**Volume per atom and formation energy of crystals of space group I-42d that contain oxygen**

The rows hold 14 crystals of space group I-42d that contain oxygen. Their volume per atom and formation energy are calculated values, obtained with PBE+U in VASP. Unlike the other values, mean atomic mass is taken directly from the formula. Some of these crystals exist only on paper. Calculations of this kind do not show which ones can be made.

```
crystal,volume per atom (Å³),mean atomic mass (u),formation energy (eV/atom)
KCoO2,15.36,33,-1.542
K5Mn2FeO6,19.16,33,-1.651
Rb3K2Fe3O6,19.99,43,-1.580
Rb5VFe2O6,21.08,49,-1.667
Rb5Mn3O6,21.39,49,-1.621
Rb5Mn2FeO6,21.22,49,-1.610
Rb5MnFe2O6,21.01,49,-1.555
Rb5Fe3O6,20.82,49,-1.566
Rb5Fe2NiO6,20.41,50,-1.410
CsRb4Fe3O6,21.34,53,-1.556
Cs2Rb3Fe3O6,21.81,56,-1.561
Cs5Mn3O6,24.23,66,-1.610
Cs5Mn2FeO6,24.43,66,-1.601
Cs5MnFe2O6,23.70,66,-1.542
```

Sort the rows by mean atomic mass, and the volume per atom mostly rises along with it. Rb5Fe2NiO6 breaks the tendency. With 50 u, its mean atomic mass is higher than the 49 u of Rb5VFe2O6. Its volume per atom of 20.41 Å³ is smaller than the 21.08 Å³ of Rb5VFe2O6. The volume per atom ranges from 15.36 Å³ for KCoO2 to 24.43 Å³ for Cs5Mn2FeO6. Averaged over the 3 crystals that contain potassium, the volume per atom is 18.17 Å³. Over all other crystals it is 21.95 Å³. Going down a group gives K5Mn2FeO6 19.16 Å³, Rb5Mn2FeO6 21.22 Å³, Cs5Mn2FeO6 24.43 Å³. The volume per atom goes up every time.